**Computed densities of states near the Fermi level for crystals that contain nitrogen**

This table lists the densities of states near the Fermi level of 8 crystals that contain nitrogen, calculated with mBEEF in VASP. The structures used here come from an earlier relaxation with r2SCAN. The mean atomic mass column comes straight from the chemical formula, not from the calculations.

```
crystal	DOS within 0.2 eV of the Fermi level (states/eV per atom)	mean atomic mass (u)
Ti3CN2 (P-3m1)	0.37	30.60
YZrN2 (R-3m)	0.24	52.04
Zr3CN2 (P-3m1)	0.29	52.28
Ga2In2AsN3 (R3m)	0.06	60.75
Al2In2As3N (Amm2)	0.10	65.30
Hf3CN2 (P-3m1)	0.26	95.92
Ta2CN (Cmc2_1)	0.49	96.98
Ta2N (P-31m)	0.32	125.30
```

The density of states near the Fermi level ranges from 0.06 states/eV per atom for Ga2In2AsN3 up to 0.49 states/eV per atom for Ta2CN. Knowing the mean atomic mass of a crystal here doesn't tell you much about its density of states near the Fermi level. The 4 crystals that contain carbon have a mean density of states near the Fermi level of 0.35 states/eV per atom, the others one of 0.18 states/eV per atom.